## The net spin moment per atom, density, formation energy and volume per atom of crystals of four elements

For this report, the net spin moment per atom, density, formation energy and volume per atom of 8 crystals of four elements were calculated with PBEsol using the unnamed plane-wave code, and the results are collected in the following table.

| crystal | structure | net moment per atom (μB) | density (g/cm³) | formation energy (eV/atom) | volume per atom (Å³) |
|---|---|---|---|---|---|
| CuPb2TeO6 | I4/m | 0.100 | 9.04 | −0.991 | 12.9 |
| LaTiAl2O6 | P4/nbm | 0.100 | 5.56 | −2.953 | 10.1 |
| V4Fe7RhSi4 | P-43m | 0.255 | 7.60 | −0.550 | 11.1 |
| KHf2FeO6 | Amm2 | 0.500 | 6.64 | −2.461 | 13.7 |
| Sm2NbVO8 | I-4 | 0.833 | 6.34 | −2.931 | 12.5 |
| MnFe2Ni12Pt | R-3m | 1.003 | 10.10 | −0.066 | 11.0 |
| MnFe2Ni5Pt4 | Pmmm | 1.184 | 13.80 | −0.192 | 12.4 |
| MnFe2Co2Ni7 | P2/m | 1.288 | 9.05 | −0.057 | 10.6 |

The crystals LaTiAl2O6 and Sm2NbVO8 show that a similar formation energy does not mean a similar net spin moment per atom, since their formation energy values are −2.953 eV/atom and −2.931 eV/atom but their net spin moment per atom values are 0.100 μB and 0.833 μB. There is a tendency in the table for a higher formation energy to go together with a larger net spin moment per atom, even if not every crystal fits it. An example that breaks the trend is CuPb2TeO6, whose formation energy of −0.991 eV/atom is higher than the −2.931 eV/atom of Sm2NbVO8, but whose net spin moment per atom of 0.100 μB is smaller than the 0.833 μB of Sm2NbVO8. Whether all of these crystals can be made is not something these calculations can show, and some of them are purely hypothetical.